# Band gap, effective electron mass and mean nearest-neighbour distance for a set of crystals of space group I4/m

The following table summarises the band gap, effective electron mass and mean nearest-neighbour distance of 12 crystals of space group I4/m, each calculated with PBEsol as implemented in CP2K.

```json
[
  {"crystal": "Ca2TaAlO6", "band gap (eV)": 4.09, "electron mass (mₑ)": 1.13, "mean nearest-neighbour distance (Å)": 2.018},
  {"crystal": "Sr2ZnMoO6", "band gap (eV)": 2.15, "electron mass (mₑ)": 1.69, "mean nearest-neighbour distance (Å)": 2.072},
  {"crystal": "Sr2NbBiO6", "band gap (eV)": 2.08, "electron mass (mₑ)": 0.56, "mean nearest-neighbour distance (Å)": 2.147},
  {"crystal": "Ca2TaGaO6", "band gap (eV)": 4.35, "electron mass (mₑ)": 0.77, "mean nearest-neighbour distance (Å)": 2.058},
  {"crystal": "Sr2TiPbO6", "band gap (eV)": 1.64, "electron mass (mₑ)": 0.38, "mean nearest-neighbour distance (Å)": 2.104},
  {"crystal": "Sr2NbSbO6", "band gap (eV)": 1.30, "electron mass (mₑ)": 0.47, "mean nearest-neighbour distance (Å)": 2.141},
  {"crystal": "Ca2TaSbO6", "band gap (eV)": 1.81, "electron mass (mₑ)": 0.55, "mean nearest-neighbour distance (Å)": 2.097},
  {"crystal": "Ca2ZnMoO6", "band gap (eV)": 2.11, "electron mass (mₑ)": 2.05, "mean nearest-neighbour distance (Å)": 2.029},
  {"crystal": "ZrHfPb2O6", "band gap (eV)": 2.13, "electron mass (mₑ)": 0.27, "mean nearest-neighbour distance (Å)": 2.195},
  {"crystal": "Sr2MgWO6", "band gap (eV)": 3.13, "electron mass (mₑ)": 1.19, "mean nearest-neighbour distance (Å)": 2.070},
  {"crystal": "Ca2ZrHfO6", "band gap (eV)": 3.94, "electron mass (mₑ)": 0.83, "mean nearest-neighbour distance (Å)": 2.136},
  {"crystal": "Sr2ZrHfO6", "band gap (eV)": 3.79, "electron mass (mₑ)": 0.63, "mean nearest-neighbour distance (Å)": 2.175}
]
```

Looking down the table, one sees that the effective electron mass mostly runs opposite to the mean nearest-neighbour distance: crystals with a larger mean nearest-neighbour distance usually have a smaller effective electron mass. The trend does not hold for Sr2ZrHfO6 and Sr2TiPbO6. Although Sr2ZrHfO6 has the larger mean nearest-neighbour distance of the two (2.175 Å against 2.104 Å), its effective electron mass is larger than that of Sr2TiPbO6 (0.63 mₑ against 0.38 mₑ). The largest mean nearest-neighbour distance in the table belongs to ZrHfPb2O6, with 2.195 Å, and the smallest mean nearest-neighbour distance to Ca2TaAlO6, with 2.018 Å.